### Computed bulk modulus, Poisson's ratio, volume per atom and shear modulus of crystals that contain arsenic

This table lists bulk modulus, Poisson's ratio, volume per atom and shear modulus for 8 crystals that contain arsenic. All values were calculated with r2SCAN in the unnamed plane-wave code. Whether all of these crystals can be made is not shown by these calculations. Some have never been made.

```
crystal              bulk modulus (GPa)  Poisson's ratio  volume per atom (Å³)  shear modulus (GPa)
Cs3Rb2Ca2As3 (Imm2)                  20           0.2582                  38.2                   12
Rb5Ca2As3 (I4/mmm)                   21           0.2455                  36.2                   13
In4SbAs2P (P3m1)                     55           0.2928                  29.4                   26
Ga3BiAs2 (I-4m2)                     59           0.2465                  25.6                   36
GaIn5As6 (P31m)                      60           0.2805                  27.4                   31
Al2In2SbAs3 (Pm)                     61           0.2687                  27.1                   33
CdGeAs2 (I-42d)                      61           0.2839                  25.3                   31
In2AsN (P-4m2)                       87           0.3291                  21.2                   34
```

The volume per atom ranges from 21.2 Å³ for In2AsN to 38.2 Å³ for Cs3Rb2Ca2As3. Crystals with a higher bulk modulus mostly have a smaller volume per atom. GaIn5As6 and Ga3BiAs2 run against this tendency. The bulk modulus of GaIn5As6 is higher, at 60 GPa against 59 GPa. Yet its volume per atom is larger, at 27.4 Å³ against 25.6 Å³. The 4 crystals that contain indium have a mean volume per atom of 26.3 Å³. The others have a mean of 31.3 Å³.